### Density of states near the Fermi level and maximum atomic spin moment of crystals of space group R32: calculated values

Calculations with PBEsol in VASP 6.6.1 were made for 9 crystals of space group R32, and the density of states near the Fermi level and maximum atomic spin moment obtained from them are listed below.

| crystal | DOS within 0.2 eV of the Fermi level (states/eV per atom) | max. spin moment of an atom (μB) |
|---|---|---|
| Mg3V2As3 | 0.45 | 1.946 |
| Fe2Pt | 1.06 | 2.690 |
| V2Al3As3 | 0.55 | 1.061 |
| AlFeO3 | 0.65 | 3.694 |
| VRuO3 | 0.55 | 0.879 |
| V2Ga3As3 | 0.62 | 0.704 |
| LaScFe2O6 | 0.50 | 2.546 |
| LaRu2BiO6 | 0.55 | 0.736 |
| VAlO3 | 0.50 | 1.824 |

The values of the density of states near the Fermi level spanned the range between Mg3V2As3, with 0.45 states/eV per atom, and Fe2Pt, with 1.06 states/eV per atom. No clear relation between the density of states near the Fermi level and the maximum atomic spin moment appeared in this table.